# Crystals that contain scandium: effective hole mass, effective electron mass and minimum direct gap

For 17 crystals that contain scandium I ran LAK calculations in VASP to get the effective hole mass, effective electron mass and minimum direct gap. The values are in the table. The structures are not relaxed at this level. I took them from a PBE relaxation done beforehand.

| crystal | structure | hole mass (mₑ) | electron mass (mₑ) | minimum direct gap (eV) |
|---|---|---|---|---|
| YScN2 | I4_1/amd | 0.4 | 0.25 | 0.7 |
| Y2Sc3N5 | I4/mmm | 0.4 | 0.27 | 0.7 |
| YSc2InN4 | I-4m2 | 0.4 | 0.37 | 1.4 |
| Y2Sc4AlN7 | R3m | 0.4 | 0.30 | 1.5 |
| Y2Sc4GaN7 | R3m | 0.6 | 0.34 | 1.5 |
| YScInN3 | P-3m1 | 0.5 | 0.44 | 1.6 |
| Sc3AlN4 | R-3m | 0.4 | 0.34 | 2.2 |
| Sc2GaN3 | Immm | 0.5 | 0.44 | 2.4 |
| Sc4InN5 | R3m | 0.7 | 0.38 | 2.4 |
| ScNbO4 | Cmmm | 2.2 | 0.89 | 2.7 |
| La2ScAl3O9 | Cmmm | 0.9 | 0.98 | 2.9 |
| ScTiTaO6 | P4_2nm | 2.2 | 2.27 | 2.9 |
| ScInN2 | R-3m | 0.4 | 0.75 | 3.1 |
| ScAl2InN4 | I-4 | 1.6 | 0.32 | 3.5 |
| ScAlGa2O6 | Cm | 2.5 | 0.37 | 3.6 |
| LaScAl2O6 | P3m1 | 1.4 | 0.48 | 3.8 |
| ScBBi2O6 | R3 | 1.4 | 1.02 | 4.0 |

On the whole the minimum direct gap goes up with the effective electron mass, with some exceptions. I note YScInN3 as an exception. Against ScAl2InN4, it has the larger effective electron mass (0.44 mₑ against 0.32 mₑ), while its minimum direct gap is smaller (1.6 eV against 3.5 eV).